**Crystals that contain gold: volume per atom and elastic constant C11**

The table below lists the volume per atom and elastic constant C11 of 15 crystals that contain gold, all calculated with SevenNet-0 in SevenNet.

| crystal | structure | volume per atom (Å³) | C11 (GPa) |
|---|---|---|---|
| ScAuO2 | R-3m | 14.26 | 174 |
| Fe2Co3Au3 | P-4m2 | 13.98 | 165 |
| Ni2AuSn | Heusler | 14.94 | 155 |
| In2Co2NiAu | P3m1 | 15.18 | 153 |
| Ba2GaAuO4 | P4/mmm | 17.14 | 152 |
| InNiAu | P3m1 | 16.72 | 134 |
| Al2Au | antifluorite | 18.58 | 126 |
| CaAuAs | P6_3/mmc | 23.09 | 105 |
| ZnGaAu | P-62m | 17.63 | 100 |
| BaAuSi2Ge | I4mm | 22.01 | 86 |
| InAg2Au | P3m1 | 19.69 | 72 |
| Gd2AuSn4 | P-4m2 | 26.91 | 68 |
| AgAu2Bi | F-43m | 21.09 | 62 |
| InAuSn | P4/nmm | 25.65 | 56 |
| AlAuTe2 | P3m1 | 31.24 | 53 |

- The elastic constant C11 ranges from 53 GPa for AlAuTe2 up to 174 GPa for ScAuO2.
- Crystals with a larger volume per atom mostly have a lower elastic constant C11, although the trend is not strict.
- One exception to this is CaAuAs, which has a larger volume per atom than InAg2Au (23.09 Å³ against 19.69 Å³), yet its elastic constant C11 of 105 GPa is higher than the 72 GPa of InAg2Au.
- The 3 crystals that contain nickel have a mean elastic constant C11 of 147 GPa, while the others average 102 GPa.